### The Fermi velocities of crystals that contain carbon

The table below lists the Fermi velocities of 20 crystals that contain carbon, which we calculate with LDA (VWN) in FLEUR MaX-R8.1. We use crystal structures that were relaxed beforehand with PBEsol. Unlike the other values, the mean atomic mass follows from the formula and requires no calculation.

```json
[
  {"crystal": "TaSiC2", "structure": "R3m", "mean Fermi velocity (×10⁵ m/s)": 3.72, "mean atomic mass (u)": 58},
  {"crystal": "ZrC", "structure": "rock salt", "mean Fermi velocity (×10⁵ m/s)": 5.57, "mean atomic mass (u)": 52},
  {"crystal": "ZrTaCN", "structure": "R3m", "mean Fermi velocity (×10⁵ m/s)": 7.60, "mean atomic mass (u)": 75},
  {"crystal": "Zr2CN", "structure": "R-3m", "mean Fermi velocity (×10⁵ m/s)": 8.19, "mean atomic mass (u)": 52},
  {"crystal": "Hf2CO", "structure": "R-3m", "mean Fermi velocity (×10⁵ m/s)": 7.20, "mean atomic mass (u)": 96},
  {"crystal": "ZrVSiC", "structure": "P4/mmm", "mean Fermi velocity (×10⁵ m/s)": 3.16, "mean atomic mass (u)": 46},
  {"crystal": "HfMoCN", "structure": "P4/mmm", "mean Fermi velocity (×10⁵ m/s)": 5.37, "mean atomic mass (u)": 75},
  {"crystal": "LuNbC2", "structure": "R-3m", "mean Fermi velocity (×10⁵ m/s)": 5.17, "mean atomic mass (u)": 73},
  {"crystal": "Y2C", "structure": "R-3m", "mean Fermi velocity (×10⁵ m/s)": 2.30, "mean atomic mass (u)": 63},
  {"crystal": "Ti2C", "structure": "R-3m", "mean Fermi velocity (×10⁵ m/s)": 2.98, "mean atomic mass (u)": 36},
  {"crystal": "HfTiCN", "structure": "P4/mmm", "mean Fermi velocity (×10⁵ m/s)": 6.51, "mean atomic mass (u)": 63},
  {"crystal": "La2C", "structure": "R-3m", "mean Fermi velocity (×10⁵ m/s)": 3.99, "mean atomic mass (u)": 97},
  {"crystal": "CrC", "structure": "WC type", "mean Fermi velocity (×10⁵ m/s)": 3.83, "mean atomic mass (u)": 32},
  {"crystal": "TiNbCN", "structure": "P3m1", "mean Fermi velocity (×10⁵ m/s)": 2.47, "mean atomic mass (u)": 42},
  {"crystal": "MoC", "structure": "rock salt", "mean Fermi velocity (×10⁵ m/s)": 5.99, "mean atomic mass (u)": 54},
  {"crystal": "Nb2CN", "structure": "P-3m1", "mean Fermi velocity (×10⁵ m/s)": 4.58, "mean atomic mass (u)": 53},
  {"crystal": "Zr2CN", "structure": "P4/mmm", "mean Fermi velocity (×10⁵ m/s)": 7.97, "mean atomic mass (u)": 52},
  {"crystal": "Sc2C", "structure": "R-3m", "mean Fermi velocity (×10⁵ m/s)": 1.84, "mean atomic mass (u)": 34},
  {"crystal": "ErNbC2", "structure": "R-3m", "mean Fermi velocity (×10⁵ m/s)": 0.67, "mean atomic mass (u)": 71},
  {"crystal": "NbC", "structure": "rock salt", "mean Fermi velocity (×10⁵ m/s)": 8.15, "mean atomic mass (u)": 52}
]
```

- Zr2CN (R-3m) has the highest Fermi velocity in the table, 8.19 ×10⁵ m/s, and ErNbC2 has the lowest, 0.67 ×10⁵ m/s.
- In this table, the Fermi velocity does not follow the mean atomic mass in any clear way.
- Averaged over the 5 crystals that contain zirconium, the Fermi velocity is 6.50 ×10⁵ m/s, compared with 4.32 ×10⁵ m/s for the rest.
- The mean atomic mass hardly separates Hf2CO (96 u) from La2C (97 u), yet their Fermi velocity does: 7.20 ×10⁵ m/s against 3.99 ×10⁵ m/s.
- The series Sc2C 1.84 ×10⁵ m/s, Y2C 2.30 ×10⁵ m/s, La2C 3.99 ×10⁵ m/s differs only in one element, taken from successive rows of one group, and the Fermi velocity rises throughout.